Here we collect the minimum direct gaps of 8 crystals of four elements. The values come from calculations with PBEsol, run in FLEUR. All structures were first relaxed with LDA. The calculations here used those structures. The formula alone gives the mean atomic mass. No calculation is needed for it.

| crystal | mean atomic mass (u) | minimum direct gap (eV) |
|---|---|---|
| LaSc2BiO6 (P-3m1) | 53 | 2.18 |
| K2TaNbO6 (R3m) | 45 | 2.19 |
| Na2Bi2Se3S (Imm2) | 92 | 0.73 |
| ScInCu2O4 (P-3m1) | 44 | 1.25 |
| YSc3In2N6 (C2/m) | 45 | 0.61 |
| BaZr2PbO6 (Cmmm) | 62 | 3.32 |
| Ba2ZrTiO6 (Fm-3m) | 51 | 2.44 |
| Y6GaInN8 (C2/m) | 52 | 0.84 |

The minimum direct gap and the mean atomic mass show no clear relation in this table. We can split the table in two. The 5 crystals that contain oxygen average 2.28 eV in minimum direct gap. The others average 0.73 eV. Of all crystals here, BaZr2PbO6 has the largest minimum direct gap, with 3.32 eV. At the other end is YSc3In2N6, with 0.61 eV.